For each of 8 crystals that contain tin, volume per atom, effective electron mass and band gap are given. These were obtained with revTPSS, run in VASP 6.6.1.

```
crystal                    volume per atom (Å³)  electron mass (mₑ)  band gap (eV)
Si2SnO6 (C2)                               14.4                 0.6            3.4
TiGe4SnO12 (C2)                            13.3                 0.5            3.2
HfSiSn2O8 (Cmmm)                           11.3                 0.3            2.2
SiGeSn2O8 (Imm2)                           10.6                 0.2            1.7
TiSi2SnO8 (Pmmm)                            9.8                 0.9            1.4
SrSnO3 (cubic perovskite)                  13.7                 0.2            1.3
KScSn2O6 (Amm2)                            13.6                 0.2            1.3
SnPb4Te5 (I4/mmm)                          33.7                 0.1            0.5
```

The effective electron mass ranges from 0.1 mₑ for SnPb4Te5 to 0.9 mₑ for TiSi2SnO8. A tendency is seen: as the effective electron mass rises, the band gap mostly rises with it. Against this trend, the band gap of TiSi2SnO8 (1.4 eV) is smaller than that of TiGe4SnO12 (3.2 eV), even though the effective electron mass of TiSi2SnO8 (0.9 mₑ) is larger than that of TiGe4SnO12 (0.5 mₑ). The mean effective electron mass is 0.5 mₑ for the 4 crystals that contain silicon and 0.2 mₑ for all others.

These calculations do not establish that every crystal listed can be made. Some of them exist only on paper.